Calculations with PBEsol in the unnamed plane-wave code were made for 9 gallium-doped crystals, and the change in volume per atom, density of states near the Fermi level, substitution energy and distance to the site's neighbours obtained from them are listed below.

```
crystal   crystal structure                      defect  change in volume (%)  DOS within 0.4 eV of the Fermi level (states/eV per atom)  substitution energy (eV)  mean distance to neighbours (Å)
Hf3Si2               P4/mbm  Ga-doped, cell of 30 atoms                 0.437                                                        0.7                       0.8                           2.7447
NiSi                   Pnma  Ga-doped, cell of 32 atoms                 0.604                                                        0.3                       0.4                           2.4712
Pt2MoSi3             Pmc2_1  Ga-doped, cell of 24 atoms                 0.508                                                        0.2                       0.3                           2.6237
Ti2SiGe                Pmmm  Ga-doped, cell of 32 atoms                 0.264                                                        0.6                       0.2                           2.7835
Pd2Si                 P-62m  Ga-doped, cell of 27 atoms                 0.573                                                        0.3                       0.2                           2.6240
ScAgGe                P-62m  Ga-doped, cell of 54 atoms                −0.006                                                        0.3                       0.1                           2.6995
In2Pt          antifluorite  Ga-doped, cell of 24 atoms                −1.122                                                        0.4                       0.1                           2.6661
NbAl2Ni               I-4m2  Ga-doped, cell of 36 atoms                −0.073                                                        0.8                       0.0                           2.7343
InPt7                 Fm-3m  Ga-doped, cell of 64 atoms                −0.448                                                        1.1                      −0.3                           2.7555
```

The values of the substitution energy spanned the range between Ga-doped InPt7, with −0.3 eV, and Ga-doped Hf3Si2, with 0.8 eV. Where the substitution energy was higher, the change in volume per atom was mostly larger too. One exception was Ga-doped Hf3Si2: its substitution energy was higher than that of Ga-doped Pd2Si (0.8 eV against 0.2 eV), yet its change in volume per atom, 0.437 %, was smaller than the 0.573 % of Ga-doped Pd2Si. Energies of the neutral defects were calculated for atoms exchanged with the pure elements.